## Calculated band gap, effective electron mass, effective hole mass and formation energy for crystals that contain oxygen

The table below gives the band gap, effective electron mass, effective hole mass and formation energy of 14 crystals that contain oxygen, calculated with LDA in CP2K.

```
crystal     structure  band gap (eV)  electron mass (mₑ)  hole mass (mₑ)  formation energy (eV/atom)
CdSn3O4          C2/m            0.7                 0.5           1.141                       −1.18
CaInAsO        P6_3mc            0.8                 0.1           0.201                       −1.55
Mg2SO           I-42d            0.9                 0.3           0.896                       −1.89
AlBi3O6            R3            2.1                 1.3           1.543                       −1.64
Cd2BiSbO6          R3            1.5                 1.0           2.093                       −1.30
Ca5S4O         I4/mmm            1.9                 0.4           0.489                       −2.44
YAlCO          P6_3mc            1.3                 0.5           0.660                       −1.81
SiGeSn2O8        Immm            1.7                 0.2           1.423                       −2.11
LaYV2O8           I-4            2.7                 1.8           2.026                       −3.29
MgGeO3            R-3            4.1                 0.3           1.996                       −2.40
Si3SnO8          P3m1            3.6                 0.8           1.858                       −2.49
ZrTiAl4O10       Amm2            3.2                 3.6           1.068                       −3.40
LaAl2BiO6      P4/nbm            2.8                 0.5           1.040                       −2.96
SiGe2SnO8        C2/m            2.0                 0.3           1.409                       −2.18
```

Of all the crystals listed, CdSn3O4 has the highest formation energy (−1.18 eV/atom) and ZrTiAl4O10 the lowest (−3.40 eV/atom). In most cases, going to a crystal with a larger band gap brings a lower formation energy. The tendency does not hold everywhere. Take MgGeO3 and LaYV2O8: MgGeO3 has the larger band gap, 4.1 eV against 2.7 eV, but its formation energy of −2.40 eV/atom is higher than the −3.29 eV/atom of LaYV2O8. As a rule, band gaps from LDA are smaller than those found by measurement.